### Calculated values: band gaps of crystals with the zinc-blende structure

This table gives calculated band gaps for 15 crystals with the zinc-blende structure. The calculations used PBEsol and were run in GPAW 26.7.0. Before these calculations, all structures had been relaxed using r2SCAN. Unlike the other columns, the mean atomic mass is derived from the formula rather than from the calculations.

| crystal | band gap (eV) | mean atomic mass (u) |
|---|---|---|
| AlN | 3.18 | 20.5 |
| CaSe | 3.08 | 59.5 |
| BeTe | 2.95 | 68.3 |
| MgSe | 2.41 | 51.6 |
| GeC | 1.57 | 42.3 |
| AlP | 1.48 | 29.0 |
| CdS | 0.97 | 72.2 |
| CdTe | 0.59 | 120.0 |
| GaAs | 0.46 | 72.3 |
| CdSe | 0.45 | 95.7 |
| InSb | 0.00 | 118.3 |
| WP | 0.00 | 107.4 |
| PtSi | 0.00 | 111.6 |
| GeSn | 0.00 | 95.7 |
| AuI | 0.00 | 161.9 |

Along CdS 0.97 eV, CdSe 0.45 eV, CdTe 0.59 eV, where a single element is exchanged for the one below it in the periodic table, the band gap follows no uniform direction. In most cases, a crystal with a higher mean atomic mass than another has the smaller band gap of the two. Against this tendency, the band gap of CdTe is larger than that of GeSn, 0.59 eV as opposed to 0.00 eV, even though CdTe has the higher mean atomic mass of the two (120.0 u as opposed to 95.7 u).